We calculated the change in volume per atom and distance to the site's neighbours of 13 point defects in crystals that contain strontium with SevenNet-l3i5. The calculations were run in SevenNet 0.13.0, and the results are collected in the table below.

```
crystal       crystal structure                      defect  change in volume (%)  mean distance to neighbours (Å)
SrWO4                  I4_1/amd                       25% V                  -1.3                           1.7442
SrHfO3                   I4/mcm  Zr-doped, cell of 40 atoms                   0.4                           2.1115
Sr3ZrTi2O9                P-3m1  Bi-doped, cell of 45 atoms                   3.9                           2.2221
SrAlSi                    P-6m2  Cd-doped, cell of 24 atoms                   1.2                           2.5489
SrCaO2                     R-3m   N-doped, cell of 28 atoms                   1.1                           2.5567
SrAl2Si2                  P-3m1  Ga-doped, cell of 30 atoms                   0.7                           2.5936
Sr3Ti2SnO9               P4/mmm   P-doped, cell of 30 atoms                  16.3                           2.6345
SrF2                   fluorite  Na-doped, cell of 24 atoms                   2.7                           2.6536
Ba3SrTa2O9               P6_3/m   S-doped, cell of 30 atoms                   1.3                           2.6560
SrCu2Sb2                   Cmme  Cd-doped, cell of 30 atoms                   0.1                           2.7860
Sr2TiTaO6                P4/mmm  Ba-doped, cell of 40 atoms                   0.8                           2.8844
BaSrCa2N2Cl2                R3m   S-doped, cell of 32 atoms                   0.3                           2.9765
Sr                          fcc                    6.25% La                  -3.1                           4.1463
```

The largest distance to the site's neighbours in the table belongs to Sr with 6.25% La (4.1463 Å). The smallest distance to the site's neighbours belongs to SrWO4 with 25% V (1.7442 Å). Sorting the table by the distance to the site's neighbours leaves the change in volume per atom without any clear pattern.